For 11 point defects in crystals that contain selenium, the distance to the site's neighbours and change in volume per atom were calculated with r2SCAN using VASP 6.6.1, and the values are given below.

```
crystal      crystal structure                      defect  mean distance to neighbours (Å)  change in volume (%)
CdSe                  wurtzite  Te-doped, cell of 36 atoms                             2.96                   1.8
Sn2PbSe2S                 P3m1                      25% Bi                             2.95                   1.5
LaY3Se4                  Pm-3m                      25% Sr                             2.92                   0.3
ZrSeS                     Imma  Te-doped, cell of 24 atoms                             2.91                   1.4
Cd8Te5Se3                   Pm                    6.25% In                             2.81                   1.0
Mg3Cd3Te5Se               P3m1  Ga-doped, cell of 36 atoms                             2.79                   0.1
ZrHf3Se8                 P-4m2                    6.25% Cl                             2.74                  -1.4
Cd2HgTe2Se                P3m1                      25% As                             2.64                  -4.0
Cd2SeS                     R3m                     12.5% P                             2.52                  -0.8
ZnCd2Se2S                   Cm                    16.7% Cu                             2.42                  -0.6
Cu2ZnSnSe4               I-42m  Ir-doped, cell of 32 atoms                             2.40                  -1.9
```

Of all entries, Te-doped CdSe has the largest distance to the site's neighbours, at 2.96 Å, while Ir-doped Cu2ZnSnSe4 has the smallest, at 2.40 Å. Where the distance to the site's neighbours is larger, the change in volume per atom is mostly larger too. This tendency is not followed by ZrHf3Se8 with 6.25% Cl and ZnCd2Se2S with 16.7% Cu. Although ZrHf3Se8 with 6.25% Cl has the larger distance to the site's neighbours (2.74 Å, compared with 2.42 Å for ZnCd2Se2S with 16.7% Cu), its change in volume per atom of -1.4 % is smaller than the -0.6 % of ZnCd2Se2S with 16.7% Cu.